## Films that contain titanium: surface energy, density of states near the Fermi level and mean nearest-neighbour distance

Below are surface energy, density of states near the Fermi level and mean nearest-neighbour distance of 8 films that contain titanium, calculated with r2SCAN using VASP 6.6.1.

```
crystal           crystal structure    film  surface energy (J/m²)  DOS within 0.2 eV of the Fermi level (states/eV per atom)  mean nearest-neighbour distance (Å)
Ti2NiIrSi2(100)              Pmn2_1   5.6 Å                   2.65                                                      0.943                                2.380
Ti2CuRu(110)                 P4/mmm   4.3 Å                   2.02                                                      0.903                                2.487
TiTa2Si3Ge3(001)                 C2  20.0 Å                   2.28                                                      0.465                                2.595
TiNbO4(100)                    Cmmm   6.6 Å                   0.69                                                      0.406                                1.899
HfTi2CN2(10-10)               P-3m1  10.7 Å                   3.01                                                      0.320                                2.066
TiRuO4(100)                 P-42_1m   9.3 Å                   1.43                                                      0.592                                1.867
ScTi2N3(010)                   Immm   6.4 Å                   1.43                                                      0.375                                2.097
TiGe2(010)                     Fddd   8.5 Å                   1.32                                                      0.483                                2.590
```

Ti2NiIrSi2(100) tops the table in density of states near the Fermi level with 0.943 states/eV per atom, while HfTi2CN2(10-10) sits at the bottom with 0.320 states/eV per atom. In this set, the mean nearest-neighbour distance shows no clear trend with the density of states near the Fermi level.